Maximum atomic spin moment and maximum gap near the Fermi level of point defects in crystals that contain nitrogen

This table gives maximum atomic spin moment and maximum gap near the Fermi level for 12 point defects in crystals that contain nitrogen, all values calculated with WC in SIESTA. The calculations use structures relaxed earlier with PBEsol.

<table>
<tr><th>crystal</th><th>crystal structure</th><th>defect</th><th>max. spin moment of an atom (μB)</th><th>max. gap near the Fermi level (eV)</th></tr>
<tr><td>Al2PN</td><td>R3m</td><td>P vacancy, cell of 27 atoms</td><td>0.391</td><td>0.28</td></tr>
<tr><td>GaN</td><td>wurtzite</td><td>N interstitial, cell of 37 atoms</td><td>0.547</td><td>0.39</td></tr>
<tr><td>InAlN2</td><td>P3m1</td><td>N interstitial, cell of 37 atoms</td><td>0.359</td><td>0.50</td></tr>
<tr><td>Ge3N4</td><td>P6_3/m</td><td>Ge vacancy, cell of 27 atoms</td><td>0.914</td><td>1.15</td></tr>
<tr><td>Li12WMoN8</td><td>P-4m2</td><td>N vacancy (next to 6 Li and 1 Mo), cell of 43 atoms</td><td>0.394</td><td>1.35</td></tr>
<tr><td>Si2GeN4</td><td>P2_1/m</td><td>Se-doped, cell of 28 atoms</td><td>0.338</td><td>1.36</td></tr>
<tr><td>Li2SnN2</td><td>P-3m1</td><td>Sn vacancy, cell of 29 atoms</td><td>0.563</td><td>1.51</td></tr>
<tr><td>Si2N2O</td><td>Cmc2_1</td><td>Cu interstitial, cell of 31 atoms</td><td>0.364</td><td>2.11</td></tr>
<tr><td>Si3Ge3N8</td><td>C2</td><td>Si vacancy (site 1 of 2), cell of 27 atoms</td><td>0.620</td><td>2.16</td></tr>
<tr><td>Si3N4</td><td>P6_3/m</td><td>C-doped, cell of 28 atoms</td><td>0.668</td><td>2.45</td></tr>
<tr><td>GaAlN2</td><td>P3m1</td><td>H interstitial, cell of 37 atoms</td><td>0.213</td><td>2.46</td></tr>
<tr><td>AlBN2</td><td>P-4m2</td><td>B vacancy, cell of 63 atoms</td><td>0.517</td><td>2.76</td></tr>
</table>

The B vacancy in AlBN2 has the largest maximum gap near the Fermi level in the table, at 2.76 eV, and the P vacancy in Al2PN the smallest, at 0.28 eV. Maximum gap near the Fermi level and maximum atomic spin moment are not clearly related in these crystals. The maximum gap near the Fermi level of C-doped Si3N4 (2.45 eV) is close to that of the H interstitial in GaAlN2 (2.46 eV), while the maximum atomic spin moment is 0.668 μB and 0.213 μB respectively.